Crystals of four elements: density, effective electron mass, volume per atom and minimum direct gap

Here we give the density, effective electron mass, volume per atom and minimum direct gap of 6 crystals of four elements. The values come from N12-SX calculations in VASP 6.6.1.

```
crystal      structure  density (g/cm³)  electron mass (mₑ)  volume per atom (Å³)  minimum direct gap (eV)
Al3AgAs2Se2      P-4m2             4.34                0.17                  23.7                      2.2
In3AgAs2Se2      P-4m2             5.57                0.05                  28.3                      0.5
KLiZnTe2         I-4m2             4.28                0.19                  28.4                      2.5
KLiMgTe2         I-4m2             3.54                0.22                  30.5                      3.3
KLiHgTe2         I-4m2             5.37                0.14                  31.0                      1.4
KLiCdTe2         I-4m2             4.41                0.18                  31.2                      2.3
```

Sorted by effective electron mass, the crystals stand in exactly the same order as sorted by minimum direct gap. There is no exception. The minimum direct gap is largest for KLiMgTe2 (3.3 eV) and smallest for In3AgAs2Se2 (0.5 eV). The series KLiZnTe2 2.5 eV, KLiCdTe2 2.3 eV, KLiHgTe2 1.4 eV replaces one element by heavier members of its group. The minimum direct gap falls each time.